Computed band gaps for crystals that contain sulfur

The table lists the band gaps of 8 crystals that contain sulfur, calculated with vdW-DF-C09 in SIESTA 5.4.2. The crystal structures were relaxed beforehand with PBEsol. The mean atomic mass is not a calculated result but follows from the chemical formula.

| crystal | structure | mean atomic mass (u) | band gap (eV) |
|---|---|---|---|
| KCSN | Pbcm | 24.3 | 4.0 |
| RbLaS2 | R-3m | 72.1 | 2.4 |
| Rb2S | Pnma | 67.7 | 2.1 |
| Ag2H6SeSO10 | P1 | 24.6 | 1.6 |
| LaLuMgS4 | I4mm | 66.6 | 1.6 |
| CdPbSeS | R3m | 107.7 | 0.6 |
| CuAgS | Cmcm | 67.8 | 0.2 |
| V2MnCuS7 | C2 | 40.4 | 0.0 |

Across these crystals, the band gap does not follow the mean atomic mass in any evident way. KCSN (mean atomic mass 24.3 u, band gap 4.0 eV) and Ag2H6SeSO10 (mean atomic mass 24.6 u, band gap 1.6 eV) match in mean atomic mass but not in band gap. The largest band gap belongs to KCSN (4.0 eV), the smallest to V2MnCuS7 (0.0 eV).

These results say nothing about the synthesis of the crystals, and several of them exist only as computed structures.